Each row of the table is one of 17 crystals that contain nitrogen. The columns give band gap and electronic permittivity, calculated with PBE and the program Quantum ESPRESSO.

| crystal | structure | band gap (eV) | electronic relative permittivity |
|---|---|---|---|
| Al3InN4 | P3m1 | 1.32 | 5.4 |
| B3PN2 | I-4m2 | 1.35 | 7.4 |
| Y2GaInN4 | I-4m2 | 1.40 | 9.4 |
| Zr3N4 | I-43d | 1.54 | 7.2 |
| Li2ZrN2 | P-3m1 | 1.72 | 7.6 |
| YAl3N4 | Cmmm | 1.78 | 6.8 |
| ScAlGaInN4 | Pm | 1.89 | 6.3 |
| Mg2SiSnN4 | I-4 | 2.04 | 5.3 |
| YAl3N4 | P3m1 | 2.31 | 5.7 |
| ScAl2InN4 | I-4 | 2.45 | 6.0 |
| Al2GaN3 | Immm | 2.47 | 6.1 |
| NaNO3 | R-3c | 3.00 | 2.2 |
| SrCN2 | R-3m | 3.24 | 3.1 |
| MgSiN2 | I-42d | 3.48 | 4.5 |
| AlB3N4 | P-43m | 3.60 | 4.6 |
| Al5GaN6 | P31m | 3.62 | 4.7 |
| ScAl5N6 | R3 | 3.82 | 5.0 |

Next we compare the electronic permittivity with the band gap. Crystals with a higher electronic permittivity mostly have a smaller band gap. YAl3N4 (Cmmm) and Al3InN4 run against this tendency. Although YAl3N4 (Cmmm) has the higher electronic permittivity (6.8, compared with 5.4 for Al3InN4), its band gap of 1.78 eV is larger than the 1.32 eV of Al3InN4. Next, compare ScAl5N6 with NaNO3. This comparison also goes against the tendency. The electronic permittivity is 5.0 for ScAl5N6 and 2.2 for NaNO3, so the electronic permittivity of ScAl5N6 is higher. The band gap is 3.82 eV for ScAl5N6 and 3.00 eV for NaNO3. Thus the band gap of ScAl5N6 is larger than that of NaNO3. Of all the crystals, Y2GaInN4 has the highest electronic permittivity, with 9.4. At the other end stands NaNO3, with 2.2. We now average the electronic permittivity over two groups. For the 3 crystals that contain yttrium, the mean is 7.3. For all others it is 5.4.